# Outward shift of the neighbours, defect formation energy, gap between filled and empty levels and maximum shift of a host atom of point defects in crystals that contain germanium, a worked exercise

The table below lists the outward shift of the neighbours, defect formation energy, gap between filled and empty levels and maximum shift of a host atom of 8 point defects in crystals that contain germanium, all calculated with r2SCAN in VASP.

<table>
<tr><th>crystal</th><th>crystal structure</th><th>defect</th><th>mean outward shift of neighbours (Å)</th><th>defect formation energy (eV)</th><th>gap between filled and empty levels (eV)</th><th>max. shift of a host atom (Å)</th></tr>
<tr><td>Si5GeSn2</td><td>Cmm2</td><td>Ge-on-Sn antisite, cell of 32 atoms</td><td>-0.13</td><td>-0.29</td><td>0.4</td><td>0.14</td></tr>
<tr><td>SiGe3</td><td>P3m1</td><td>Si-on-Ge antisite (site 3 of 9), cell of 36 atoms</td><td>-0.04</td><td>-0.10</td><td>0.3</td><td>0.05</td></tr>
<tr><td>SiGe</td><td>wurtzite</td><td>Si-on-Ge antisite, cell of 36 atoms</td><td>-0.03</td><td>0.03</td><td>0.7</td><td>0.04</td></tr>
<tr><td>Si7Ge</td><td>Cm</td><td>Si-on-Ge antisite, cell of 32 atoms</td><td>-0.03</td><td>0.15</td><td>0.6</td><td>0.04</td></tr>
<tr><td>Ti4PdPt3Ge4</td><td>P-43m</td><td>Pd-on-Ge antisite, cell of 24 atoms</td><td>0.09</td><td>2.54</td><td>0.0</td><td>0.10</td></tr>
<tr><td>Si2GeSn</td><td>P-4m2</td><td>Ge vacancy, cell of 31 atoms</td><td>-0.34</td><td>3.79</td><td>0.0</td><td>0.39</td></tr>
<tr><td>RuGe</td><td>CsCl type</td><td>Ge-on-Ru antisite, cell of 32 atoms</td><td>0.07</td><td>4.12</td><td>0.0</td><td>0.07</td></tr>
<tr><td>Si3Ge3N8</td><td>P-6</td><td>Si-on-N antisite (next to 2 Ge and 1 Si), cell of 28 atoms</td><td>0.07</td><td>6.45</td><td>0.0</td><td>0.25</td></tr>
</table>

As a general tendency, where the gap between filled and empty levels is larger, the defect formation energy is lower. Compare the Si-on-Ge antisite in SiGe with the Ge-on-Sn antisite in Si5GeSn2: the Si-on-Ge antisite in SiGe has the larger gap between filled and empty levels, 0.7 eV as against 0.4 eV, and yet its defect formation energy (0.03 eV) is higher than that of the Ge-on-Sn antisite in Si5GeSn2 (-0.29 eV). Defect energies here refer to neutral defects, with atoms exchanged with the pure elements.